Distance to the site's neighbours, density of states near the Fermi level and change in volume per atom of point defects in crystals that contain actinium

The table below lists the distance to the site's neighbours, density of states near the Fermi level and change in volume per atom of 7 point defects in crystals that contain actinium, all calculated with r2SCAN in the unnamed code.

```
crystal,crystal structure,defect,mean distance to neighbours (Å),DOS within 0.4 eV of the Fermi level (states/eV per atom),change in volume (%)
AcBa3,P6_3/mmc,"Sr-doped, cell of 24 atoms",4.321,1.73,-0.581
Ac,fcc,12.5% Cs,4.073,1.56,3.515
Ac3In,P6_3/mmc,"Hf-doped, cell of 24 atoms",3.663,1.09,-2.341
Ac2ZnPb,Heusler,"Sr-doped, cell of 32 atoms",3.523,0.82,-0.117
Ac4LiHgGe2,R-3m,25% Ba,3.454,0.72,1.802
AcH2,fluorite,"N-doped, cell of 48 atoms",2.469,0.28,0.889
AcN,wurtzite,"Ba-doped, cell of 36 atoms",2.730,0.23,-0.257
```

- There is a general tendency for the density of states near the Fermi level to increase along with the distance to the site's neighbours, with some departures from it.
- A case that does not fit is the comparison of Ba-doped AcN (distance to the site's neighbours 2.730 Å, density of states near the Fermi level 0.23 states/eV per atom) with N-doped AcH2 (distance to the site's neighbours 2.469 Å, density of states near the Fermi level 0.28 states/eV per atom), where the larger distance to the site's neighbours is accompanied by a lower density of states near the Fermi level.
- The highest density of states near the Fermi level in the table belongs to Sr-doped AcBa3 (1.73 states/eV per atom), and the lowest to Ba-doped AcN (0.23 states/eV per atom).